We calculate the maximum zone-centre phonon frequency without LO shift and bulk modulus of 14 crystals of space group P3m1. We use SevenNet-l3i5 and run the calculations in SevenNet. The table below shows the results. The formula fixes the mean atomic mass. The calculations do not produce it. Not every crystal here is known to be makeable. These calculations do not settle that, and some crystals exist only on paper.

\begin{tabular}{lrrr}
\hline
crystal & max. phonon at Γ, no LO shift (cm⁻¹) & mean atomic mass (u) & bulk modulus (GPa) \\
\hline
Ti2Co2NiSi4 & 399.04 & 42.7 & 145.04 \\
MgSnN2 & 599.39 & 42.8 & 105.88 \\
TaSi7Ge4C4 & 836.33 & 44.8 & 116.00 \\
GaCuS2 & 365.99 & 49.3 & 68.99 \\
GaInN2 & 608.32 & 53.1 & 140.75 \\
Al7Co4Ag3 & 397.10 & 53.4 & 123.37 \\
ZrHfAlN3 & 694.06 & 56.5 & 262.95 \\
ZrHfSiN3 & 723.84 & 56.6 & 226.61 \\
TaNbVN3 & 855.23 & 61.1 & 208.57 \\
GaInBAs3 & 619.61 & 70.0 & 57.08 \\
TaVWC3 & 670.40 & 75.3 & 300.30 \\
Al2InSb3 & 268.69 & 89.0 & 41.96 \\
CuAgSn3 & 127.93 & 105.5 & 56.41 \\
NiAuSn2 & 232.45 & 123.3 & 90.26 \\
\hline
\end{tabular}

The table shows a trend. The bulk modulus is usually higher in crystals whose maximum zone-centre phonon frequency without LO shift is higher. An exception is GaInBAs3 against Al7Co4Ag3. Its maximum zone-centre phonon frequency without LO shift is higher (619.61 cm⁻¹ against 397.10 cm⁻¹), yet its bulk modulus is lower (57.08 GPa against 123.37 GPa).

TaSi7Ge4C4 and Ti2Co2NiSi4 also break the trend. TaSi7Ge4C4 has the higher maximum zone-centre phonon frequency without LO shift, 836.33 cm⁻¹ against 399.04 cm⁻¹. Yet its bulk modulus is lower than that of Ti2Co2NiSi4, 116.00 GPa against 145.04 GPa. The mean bulk modulus is 208.29 GPa for the 3 crystals that contain tantalum and 119.94 GPa for all others. The bulk modulus of TaVWC3 is 300.30 GPa. This is the highest value here. The lowest value belongs to Al2InSb3, at 41.96 GPa.